## Table of formation energy, density of states near the Fermi level and volume per atom for crystals that contain antimony

For this table I ran CP2K 2026.2 with LDA on 10 crystals that contain antimony and took their formation energy, density of states near the Fermi level and volume per atom from the output. I should add that these calculations say nothing about whether every one of these crystals can be made. Some are known only on paper.

| crystal | structure | formation energy (eV/atom) | DOS within 0.2 eV of the Fermi level (states/eV per atom) | volume per atom (Å³) |
|---|---|---|---|---|
| CoSb | NiAs type | -0.104 | 0.65 | 16.1 |
| Sn3Sb | Pmmm | 0.064 | 0.53 | 27.3 |
| Ga2SbP | P4/mmm | 0.098 | 0.52 | 19.7 |
| CuSbSe2 | P3m1 | 0.022 | 0.50 | 24.7 |
| Al2Sb2AsP3 | P3m1 | -0.029 | 0.37 | 24.4 |
| Mg4Sb2Se | P4/mmm | -0.322 | 0.34 | 26.3 |
| Ga3SbAs4 | P3m1 | -0.088 | 0.34 | 24.5 |
| SnBiSbSe4 | R3m | -0.127 | 0.32 | 25.4 |
| CsKCa2Sb2 | Pmmm | -0.614 | 0.30 | 42.3 |
| InGeSbS4 | I-4m2 | -0.362 | 0.11 | 21.4 |

As far as I can see, formation energy and density of states near the Fermi level tend to rise together here. An exception I noticed is CuSbSe2: its formation energy of 0.022 eV/atom is above the -0.104 eV/atom of CoSb, but its density of states near the Fermi level, 0.50 states/eV per atom, is lower than the 0.65 states/eV per atom I get for CoSb. The spread in formation energy is set by Ga2SbP, at 0.098 eV/atom, and CsKCa2Sb2, at -0.614 eV/atom.